## Comparing maximum gap near the Fermi level and maximum atomic spin moment across point defects in crystals that contain oxygen

All values in the table are calculated results: the maximum gap near the Fermi level and maximum atomic spin moment of 9 point defects in crystals that contain oxygen, obtained with HSE06+D3(BJ) in the unnamed code. All crystal structures come from an earlier relaxation with r2SCAN.

| crystal | crystal structure | defect | max. gap near the Fermi level (eV) | max. spin moment of an atom (μB) |
|---|---|---|---|---|
| Th2SiGeO8 | I-4m2 | In-doped, cell of 48 atoms | 5.7 | 0.06 |
| La2O3 | Ia-3 | Ba-doped, cell of 40 atoms | 4.7 | 0.09 |
| Sr2ZnMoO6 | I4/m | Ta-doped, cell of 40 atoms | 3.1 | 0.13 |
| Na2SO4 | Fddd | F-doped, cell of 28 atoms | 3.0 | 0.14 |
| MgGa2O4 | Imma | Zn-doped, cell of 56 atoms | 3.9 | 0.21 |
| LuScSi2O7 | C2 | Lu interstitial, cell of 34 atoms | 4.6 | 0.22 |
| ScInSi2O7 | C2 | Sc interstitial, cell of 34 atoms | 2.9 | 0.27 |
| MgZn3Cd2O6 | Cm | Cd vacancy (site 1 of 2), cell of 35 atoms | 1.2 | 0.60 |
| Mg2ZnO3 | P-3m1 | Cu-doped, cell of 48 atoms | 2.2 | 0.63 |

Of all the crystals in the table, In-doped Th2SiGeO8 has the largest maximum gap near the Fermi level (5.7 eV) and the Cd vacancy in MgZn3Cd2O6 the smallest (1.2 eV). Most of the time, the crystals whose maximum gap near the Fermi level is larger are the ones whose maximum atomic spin moment is smaller. One case that goes against this is the Lu interstitial in LuScSi2O7 compared with Ta-doped Sr2ZnMoO6. With a maximum gap near the Fermi level of 4.6 eV against 3.1 eV, the Lu interstitial in LuScSi2O7 has the larger maximum gap near the Fermi level, but its maximum atomic spin moment of 0.22 μB is larger than the 0.13 μB of Ta-doped Sr2ZnMoO6.